Set: 11 point defects in crystals that contain tin. Quantities: change in volume per atom, distance to the site's neighbours and maximum gap near the Fermi level. Source: r2SCAN+D3(BJ)-ATM calculations in the unnamed code.

| crystal | crystal structure | defect | change in volume (%) | mean distance to neighbours (Å) | max. gap near the Fermi level (eV) |
|---|---|---|---|---|---|
| ThPtSn | half-Heusler | La-doped, cell of 24 atoms | 0.209 | 3.0167 | 0.838 |
| Ga4SnSb2Te | I-42m | Bi-doped, cell of 32 atoms | 0.107 | 2.7268 | 0.232 |
| SnSe2 | CdI2 type | Zr-doped, cell of 27 atoms | 0.344 | 2.7179 | 0.770 |
| Cu2ZnSnSe4 | I-4 | Mg-doped, cell of 40 atoms | -0.671 | 2.5439 | 0.256 |
| CdAg2SnSe2S2 | Fmm2 | 12.5% Zn | -0.403 | 2.4151 | 0.452 |
| ZnSnO3 | R-3 | Ge-doped, cell of 40 atoms | 2.035 | 2.2585 | 1.337 |
| TiSn3O8 | C222 | 16.7% Sb | 1.024 | 2.0478 | 2.787 |
| CdSnO3 | R-3 | Al-doped, cell of 40 atoms | -2.140 | 2.0461 | 1.724 |
| SnO2 | rutile | 12.5% Pd | -1.420 | 2.0130 | 1.445 |
| Ge2SnO6 | C2 | Ag-doped, cell of 36 atoms | -1.348 | 2.0112 | 1.618 |
| GeSnO4 | Cmmm | V-doped, cell of 24 atoms | 0.613 | 1.9428 | 1.238 |

In most cases, where the maximum gap near the Fermi level is larger, the distance to the site's neighbours is smaller. Not all pairs follow the trend. TiSn3O8 with 16.7% Sb has a larger maximum gap near the Fermi level than V-doped GeSnO4 (2.787 eV vs. 1.238 eV). Its distance to the site's neighbours is larger, though: 2.0478 Å vs. 1.9428 Å. The maximum gap near the Fermi level spans from 0.232 eV for Bi-doped Ga4SnSb2Te to 2.787 eV for TiSn3O8 with 16.7% Sb. Split the table by whether the crystals contain oxygen. The 6 that do have a mean maximum gap near the Fermi level of 1.692 eV. The others have 0.510 eV.